The following table reports the mean nearest-neighbour distance and formation energy of 13 crystals of space group I-4m2. All values were computed at the PBE level with VASP.

| crystal | mean nearest-neighbour distance (Å) | formation energy (eV/atom) |
|---|---|---|
| BaCuRuAs2 | 2.657 | −0.4911 |
| CeFeIrP2 | 2.461 | −0.9432 |
| ScSnSbS4 | 2.654 | −0.7655 |
| Ga5BiSb4 | 2.705 | −0.1233 |
| GeSb2Te2Se2 | 2.924 | −0.0618 |
| In5Sb3P2 | 2.722 | −0.1210 |
| TaNbO4 | 2.020 | −2.5704 |
| TiCu2PbO4 | 2.103 | −1.2554 |
| Al2GaP3 | 2.382 | −0.5594 |
| GeSn | 2.883 | 0.1639 |
| LaMnFeGe2 | 2.582 | −0.4742 |
| Sc2SnTe2S2 | 2.710 | −0.9574 |
| GaTlAsP | 2.508 | −0.0672 |

- Among the crystals considered, GeSn has the highest formation energy (0.1639 eV/atom) and TaNbO4 the lowest (−2.5704 eV/atom).
- The data suggest that the formation energy is generally higher in crystals whose mean nearest-neighbour distance is larger.
- One departure from the trend involves Sc2SnTe2S2 and GaTlAsP: Sc2SnTe2S2 has the larger mean nearest-neighbour distance of the two (2.710 Å versus 2.508 Å) but the lower formation energy (−0.9574 eV/atom versus −0.0672 eV/atom).
- The mean formation energy is −0.1240 eV/atom for the 3 crystals that contain germanium and −0.7854 eV/atom for the rest of the set.